The table lists the mean nearest-neighbour distance and surface energy of 6 films that contain tantalum, calculated with PET-OMAD-S in UPET.

| crystal | crystal structure | film | mean nearest-neighbour distance (Å) | surface energy (J/m²) |
|---|---|---|---|---|
| Ta2VC3(010) | Immm | 8.7 Å | 2.091 | 1.46 |
| MgTaN2(110) | P4/mmm | 6.5 Å | 2.110 | 1.20 |
| TaReSi4(110) | C2/m | 9.0 Å | 2.523 | 1.90 |
| TaAlRu2(110) | P4/mmm | 6.5 Å | 2.596 | 2.62 |
| TiTaRu2(110) | P4/mmm | 8.8 Å | 2.611 | 2.38 |
| Ti2TaW3(11-20) | P3m1 | 9.0 Å | 2.631 | 2.69 |

Crystals with a larger mean nearest-neighbour distance tend to have a higher surface energy. Compared with Ta2VC3(010), MgTaN2(110) has a larger mean nearest-neighbour distance (2.110 Å against 2.091 Å), while its surface energy is lower (1.20 J/m² against 1.46 J/m²). Ti2TaW3(11-20) has the largest mean nearest-neighbour distance in the table (2.631 Å), and Ta2VC3(010) has the smallest mean nearest-neighbour distance (2.091 Å).